For this part of the report we calculated the change in volume per atom and distance to the site's neighbours of 15 point defects in crystals that contain gallium using PET-OMat-S+D3(BJ) in UPET, and the results are collected in the table.

| crystal | crystal structure | defect | change in volume (%) | mean distance to neighbours (Å) |
|---|---|---|---|---|
| Ga2In2Se3S | P3m1 | 25% Pb | −0.94 | 2.940 |
| K3GaO3 | C2/m | Rb-doped, cell of 28 atoms | 1.09 | 2.857 |
| Ga3InTeSe3 | P3m1 | Pb-doped, cell of 32 atoms | 0.40 | 2.846 |
| GaInSe2 | P6_3mc | 25% Br, −1.5% biaxial strain in the (0001) plane | 0.93 | 2.783 |
| Ga6In2Te3Se5 | P3m1 | 5.56% Sn | 0.63 | 2.771 |
| Ga2TeSe | P3m1 | Bi-doped, cell of 32 atoms | −0.07 | 2.721 |
| AlGa2As3 | P3m1 | 16.7% Bi | 6.18 | 2.683 |
| GaSe | R3m | 12.5% Br, −1.5% biaxial strain in the (0001) plane | 0.66 | 2.637 |
| GaS | P6_3/mmc | 6.25% Hg | 0.81 | 2.554 |
| Ga4Te2SeS | P3m1 | 4.17% Si | −0.42 | 2.530 |
| Ga2AsP | P3m1 | 11.1% S | 0.53 | 2.478 |
| Ga4TeSe3 | P3m1 | S-doped, cell of 48 atoms | −0.49 | 2.395 |
| GaAl3N4 | Pm-3m | C-doped, cell of 32 atoms | 1.58 | 2.041 |
| ScAlGa2N4 | P-42m | 25% C | 2.65 | 2.026 |
| GaAgO2 | Pna2_1 | Ge-doped, cell of 32 atoms | −0.24 | 1.784 |

Looking at the change in volume per atom, the two ends are AlGa2As3 with 16.7% Bi (6.18 %) and Ga2In2Se3S with 25% Pb (−0.94 %). For these crystals, the change in volume per atom does not follow the distance to the site's neighbours in any obvious way.

We split the table into the 3 crystals that contain aluminium and the others. The mean change in volume per atom is 3.47 % for the first group and 0.24 % for the second. AlGa2As3 with 16.7% Bi (2.683 Å) and GaSe with 12.5% Br (2.637 Å) hardly differ in distance to the site's neighbours. Their changes in volume per atom, however, are 6.18 % and 0.66 %.